# Crystals with the hcp structure: Fermi velocity and density of states near the Fermi level

Here we have 10 crystals with the hcp structure, and for each one the table lists the Fermi velocity and density of states near the Fermi level, which we calculated with PBEsol in FLEUR MaX-R8.1. The structures weren't relaxed again. They had been relaxed with r2SCAN before.

<table>
<tr><th>crystal</th><th>mean Fermi velocity (×10⁵ m/s)</th><th>DOS within 0.2 eV of the Fermi level (states/eV per atom)</th></tr>
<tr><td>In</td><td>13.37</td><td>0.5</td></tr>
<tr><td>Al</td><td>15.00</td><td>0.4</td></tr>
<tr><td>Sn</td><td>12.49</td><td>0.5</td></tr>
<tr><td>Cu</td><td>9.46</td><td>0.3</td></tr>
<tr><td>W</td><td>5.31</td><td>1.0</td></tr>
<tr><td>Au</td><td>12.84</td><td>0.3</td></tr>
<tr><td>Nb</td><td>4.76</td><td>1.4</td></tr>
<tr><td>Sc</td><td>2.27</td><td>2.0</td></tr>
<tr><td>Cd</td><td>14.13</td><td>0.2</td></tr>
<tr><td>Hf</td><td>3.91</td><td>0.8</td></tr>
</table>

There's a tendency here in the other direction. Where the Fermi velocity is higher, the density of states near the Fermi level is usually lower. Against the trend, In has a higher Fermi velocity than Cu, 13.37 ×10⁵ m/s against 9.46 ×10⁵ m/s, and a density of states near the Fermi level that is higher, 0.5 states/eV per atom against 0.3 states/eV per atom.